Calculations with optB88-vdW in CP2K have given us the Fermi velocity, mean nearest-neighbour distance and density of states near the Fermi level of 11 crystals of space group P-3m1, which are set out in the table below.

| crystal | mean Fermi velocity (×10⁵ m/s) | mean nearest-neighbour distance (Å) | DOS within 0.2 eV of the Fermi level (states/eV per atom) |
|---|---|---|---|
| AlAuTe2 | 5.91 | 2.929 | 0.4 |
| RuMo | 4.29 | 2.696 | 0.9 |
| CaLa2Ti | 2.20 | 3.339 | 1.5 |
| RhRu | 4.38 | 2.656 | 1.1 |
| TaNbN2 | 4.08 | 2.227 | 0.3 |
| HfMoP2 | 3.62 | 2.535 | 0.4 |
| CaLa2Hf | 2.65 | 3.442 | 1.3 |
| CaLa2Zr | 2.60 | 3.451 | 1.2 |
| IrRu | 5.13 | 2.667 | 0.9 |
| ZrTaN2 | 4.87 | 2.246 | 0.4 |
| HfTaN2 | 4.73 | 2.251 | 0.4 |

Among these crystals, CaLa2Zr has the largest mean nearest-neighbour distance, at 3.451 Å, while TaNbN2 has the smallest, at 2.227 Å. Looking across the table, the density of states near the Fermi level and the mean nearest-neighbour distance mostly move together, so that a higher density of states near the Fermi level usually comes with a larger mean nearest-neighbour distance. The comparison between RhRu and AlAuTe2 runs the other way. Although the density of states near the Fermi level of RhRu is higher, at 1.1 states/eV per atom against 0.4 states/eV per atom, its mean nearest-neighbour distance is smaller, at 2.656 Å against 2.929 Å. For the series CaLa2Ti 3.339 Å, CaLa2Zr 3.451 Å, CaLa2Hf 3.442 Å, in which one element is exchanged for heavier members of its group, the mean nearest-neighbour distance changes direction along the way.